We calculated maximum zone-centre phonon frequency without LO shift, volume per atom and minimum direct gap for 12 crystals of space group Immm with r2SCAN, running the unnamed code. The values follow.

```json
[
  {"crystal": "Li2PdSe2", "max. phonon at Γ, no LO shift (cm⁻¹)": 421, "volume per atom (Å³)": 21.3, "minimum direct gap (eV)": 1.2},
  {"crystal": "SnPb2Se3", "max. phonon at Γ, no LO shift (cm⁻¹)": 130, "volume per atom (Å³)": 28.8, "minimum direct gap (eV)": 0.2},
  {"crystal": "YSc2In2N5", "max. phonon at Γ, no LO shift (cm⁻¹)": 607, "volume per atom (Å³)": 12.6, "minimum direct gap (eV)": 1.6},
  {"crystal": "Zr3SnO8", "max. phonon at Γ, no LO shift (cm⁻¹)": 772, "volume per atom (Å³)": 12.7, "minimum direct gap (eV)": 3.2},
  {"crystal": "Li2PdO2", "max. phonon at Γ, no LO shift (cm⁻¹)": 623, "volume per atom (Å³)": 10.3, "minimum direct gap (eV)": 2.2},
  {"crystal": "TiSn3O8", "max. phonon at Γ, no LO shift (cm⁻¹)": 772, "volume per atom (Å³)": 11.7, "minimum direct gap (eV)": 2.6},
  {"crystal": "YGa2N3", "max. phonon at Γ, no LO shift (cm⁻¹)": 613, "volume per atom (Å³)": 11.3, "minimum direct gap (eV)": 1.4},
  {"crystal": "Hf2SiSnO8", "max. phonon at Γ, no LO shift (cm⁻¹)": 829, "volume per atom (Å³)": 11.2, "minimum direct gap (eV)": 2.7},
  {"crystal": "SrMg2O3", "max. phonon at Γ, no LO shift (cm⁻¹)": 564, "volume per atom (Å³)": 12.2, "minimum direct gap (eV)": 4.1},
  {"crystal": "Si3GeO8", "max. phonon at Γ, no LO shift (cm⁻¹)": 938, "volume per atom (Å³)": 8.2, "minimum direct gap (eV)": 4.9},
  {"crystal": "ZrHf2TiO8", "max. phonon at Γ, no LO shift (cm⁻¹)": 802, "volume per atom (Å³)": 12.1, "minimum direct gap (eV)": 3.1},
  {"crystal": "Hf3SnO8", "max. phonon at Γ, no LO shift (cm⁻¹)": 792, "volume per atom (Å³)": 12.5, "minimum direct gap (eV)": 3.4}
]
```

As a rule, though not in every case, the crystals with a higher maximum zone-centre phonon frequency without LO shift have a smaller volume per atom. ZrHf2TiO8 and Li2PdO2 go against this tendency. The maximum zone-centre phonon frequency without LO shift of ZrHf2TiO8 is 802 cm⁻¹ and that of Li2PdO2 is 623 cm⁻¹, but the volume per atom of ZrHf2TiO8, 12.1 Å³, is larger than that of Li2PdO2, 10.3 Å³. Mean volume per atom: 11.4 Å³ for the 8 crystals that contain oxygen, 18.5 Å³ for the others.